Here 9 crystals of space group Imm2 are set out with their minimum optical phonon frequency and minimum direct gap. None of these figures is measured: each was computed with PBEsol in VASP 6.6.1.

```
crystal      min. optical phonon at Γ (cm⁻¹)  minimum direct gap (eV)
LaLuAl2O6                             −62.09                      4.4
SrSi6N8                                76.70                      3.5
HfTiPb2O6                             −59.95                      2.7
KNO2                                   96.03                      2.6
MgZn2S3                                87.21                      2.4
AgNO2                                  48.08                      1.6
Al4InAs2P3                             57.00                      1.2
Al3In2As3P2                            50.15                      1.2
Si2Sn                                  65.83                      0.6
```

The minimum direct gap does not follow the minimum optical phonon frequency in any obvious way here. Looking down the minimum optical phonon frequency column, the values run from −62.09 cm⁻¹ for LaLuAl2O6 up to 96.03 cm⁻¹ for KNO2. If we group together the 4 crystals that contain oxygen, their minimum optical phonon frequencies average 5.52 cm⁻¹. The other crystals average 67.38 cm⁻¹. If any of the tabulated phonon frequencies is negative, we conclude that the structure is not stable in this form, since a negative value here represents an imaginary frequency.